Longitudinal speed of sound, volume per atom and density across crystals of space group Imm2

Here we report the longitudinal speed of sound, volume per atom and density for 12 crystals of space group Imm2, all calculated with PET-MAD-S 1.6 using UPET.

```
crystal     longitudinal speed of sound (km/s)  volume per atom (Å³)  density (g/cm³)
Mo2Si3C5                                 7.859                11.343            4.922
Ga2In3N5                                 6.137                13.779            6.676
Ga3AsN2                                  6.098                14.435            5.984
TiTaS2                                   5.862                15.102            8.052
AlIn2AsN2                                5.428                17.258            5.766
TaNbAs2                                  5.243                17.466           10.071
Al2Ga2InP5                               6.124                21.373            3.598
Si4GeSn                                  6.022                22.804            3.686
Ga5Sb2As2P                               4.577                24.533            5.232
In3As2P                                  4.189                27.482            5.290
In5SbAs2P2                               4.131                28.490            5.290
In3Sb2As                                 3.658                32.631            5.622
```

The table's highest longitudinal speed of sound belongs to Mo2Si3C5 (7.859 km/s), its lowest to In3Sb2As (3.658 km/s). Crystals with a larger volume per atom mostly have a lower longitudinal speed of sound. Al2Ga2InP5 and TiTaS2 run against this tendency: Al2Ga2InP5 has the larger volume per atom (21.373 Å³ against 15.102 Å³), yet its longitudinal speed of sound is higher (6.124 km/s against 5.862 km/s). The volume per atom of Si4GeSn (22.804 Å³) is larger than that of AlIn2AsN2 (17.258 Å³), and still the longitudinal speed of sound of Si4GeSn, 6.022 km/s, is higher than the 5.428 km/s of AlIn2AsN2. This pair also runs against the tendency. For the 3 crystals that contain antimony, the longitudinal speed of sound averages 4.122 km/s, compared with 5.885 km/s for the rest.